# Point defects in crystals that contain iridium: substitution energy and density of states near the Fermi level

VASP 6.6.1 calculations at the r2SCAN level gave the substitution energy and density of states near the Fermi level of the 7 point defects in crystals that contain iridium listed here.

```
crystal,crystal structure,defect,substitution energy (eV),DOS within 0.4 eV of the Fermi level (states/eV per atom)
AlIr,CsCl type,"Mn-doped, cell of 32 atoms",1.11,0.1
BaIn9Ir2,P6/mmm,"Co-doped, cell of 24 atoms",1.09,0.2
Al4CuIr,I422,"Cd-doped, cell of 24 atoms",0.99,0.4
YIr2Si2,I4/mmm,"Ge-doped, cell of 25 atoms",0.80,0.3
Zr2Ir,I4/mcm,"Si-doped, cell of 24 atoms",0.44,1.1
PdIrGe,P4/nmm,"Ga-doped, cell of 24 atoms",0.19,0.6
Ir3RuO8,Cmmm,"Nb-doped, cell of 24 atoms",-5.91,0.4
```

The density of states near the Fermi level ranges from 0.1 states/eV per atom for Mn-doped AlIr to 1.1 states/eV per atom for Si-doped Zr2Ir. As a rule, a higher substitution energy goes with a lower density of states near the Fermi level in this table. Compare Si-doped Zr2Ir and Nb-doped Ir3RuO8: the substitution energy is 0.44 eV against -5.91 eV, the density of states near the Fermi level 1.1 states/eV per atom against 0.4 states/eV per atom, so Si-doped Zr2Ir combines a higher substitution energy with a density of states near the Fermi level that is higher. Only neutral defects are considered, and atoms are exchanged with the pure elements in computing their energies.